The 11 crystals that contain niobium in the table come with their mean nearest-neighbour distance, formation energy and minimum direct gap. These are PBE results from VASP 6.6.1. Mean atomic masses were not calculated. They were taken from the formulas.

| crystal | structure | mean nearest-neighbour distance (Å) | mean atomic mass (u) | formation energy (eV/atom) | minimum direct gap (eV) |
|---|---|---|---|---|---|
| K2TaNbO6 | P4mm | 2.1194 | 45 | -2.6149 | 2.40 |
| Li3NbTe4O12 | P1 | 1.9076 | 41 | -1.5778 | 3.13 |
| TaNb2N3 | Cm | 2.2296 | 68 | -1.1695 | 0.66 |
| Na2TaNbS6 | R3 | 2.4057 | 51 | -0.9120 | 1.04 |
| Li2NbVO6 | Amm2 | 1.8323 | 25 | -2.3918 | 2.20 |
| TaNbAg2O6 | R-3 | 2.0947 | 59 | -1.9377 | 1.61 |
| NbInO4 | Cmmm | 2.0184 | 45 | -2.2177 | 1.98 |
| Sr3MgNb2O9 | P-3m1 | 2.1452 | 41 | -2.9588 | 2.99 |
| ScNbPb2O6 | Amm2 | 2.0435 | 65 | -2.3201 | 2.86 |
| LaNbO4 | P2_1/c | 2.0410 | 49 | -3.0718 | 2.17 |
| NaNbO3 | Amm2 | 2.0160 | 33 | -2.5344 | 3.08 |

The mean nearest-neighbour distance ranges from 1.8323 Å for Li2NbVO6 to 2.4057 Å for Na2TaNbS6. Where the mean nearest-neighbour distance is larger, the mean atomic mass is usually higher too. Compare Sr3MgNb2O9 (mean nearest-neighbour distance 2.1452 Å, mean atomic mass 41 u) with LaNbO4 (mean nearest-neighbour distance 2.0410 Å, mean atomic mass 49 u). Here the crystal with the larger mean nearest-neighbour distance has the lower mean atomic mass.